Calculated outward shift of the neighbours, maximum shift of a host atom, maximum gap near the Fermi level and maximum atomic spin moment for point defects in crystals that contain caesium

Below are the outward shift of the neighbours, maximum shift of a host atom, maximum gap near the Fermi level and maximum atomic spin moment for 10 point defects in crystals that contain caesium. All values come from r2SCAN calculations that I ran in VASP 6.6.1.

```
crystal     crystal structure                                      defect  mean outward shift of neighbours (Å)  max. shift of a host atom (Å)  max. gap near the Fermi level (eV)  max. spin moment of an atom (μB)
Cs2BrCl                P4/mmm                Cs vacancy, cell of 31 atoms                                  0.12                            0.2                                5.51                             0.065
CsGaS2                   C2/c                Cs vacancy, cell of 31 atoms                                  0.02                            0.3                                3.75                             0.066
CsKHCl                   P4mm                Cs vacancy, cell of 31 atoms                                  0.20                            0.3                                3.43                             0.068
CsCaBr3              P6_3/mmc                Br vacancy, cell of 29 atoms                                 -0.09                            0.3                                3.63                             0.069
CsF                 rock salt                Cs vacancy, cell of 31 atoms                                  0.18                            0.2                                6.20                             0.076
Cs2Se                    Pnma  Cs vacancy (4-fold site), cell of 23 atoms                                  0.15                            0.4                                2.44                             0.113
CsRbICl                  P4mm                Rb vacancy, cell of 31 atoms                                  0.10                            0.8                                4.74                             0.116
CsRbPdCl6               F-43m                Cl vacancy, cell of 35 atoms                                  0.04                            0.2                                0.83                             0.504
Cs2ZrI3Br3                R3m                Zr vacancy, cell of 35 atoms                                 -0.07                            1.7                                0.68                             0.645
Cs2ReCl6                Fm-3m                Re vacancy, cell of 35 atoms                                  0.65                            0.6                                0.68                             1.729
```

The maximum atomic spin moment ranges from 0.065 μB for the Cs vacancy in Cs2BrCl to 1.729 μB for the Re vacancy in Cs2ReCl6. Sorting the table by maximum gap near the Fermi level puts most crystals in roughly the reverse order by maximum atomic spin moment, so a larger maximum gap near the Fermi level usually means a smaller maximum atomic spin moment. An example against the trend: the Cs vacancy in CsF has a larger maximum gap near the Fermi level than the Cs vacancy in CsGaS2, 6.20 eV compared with 3.75 eV, and still a larger maximum atomic spin moment, 0.076 μB compared with 0.066 μB.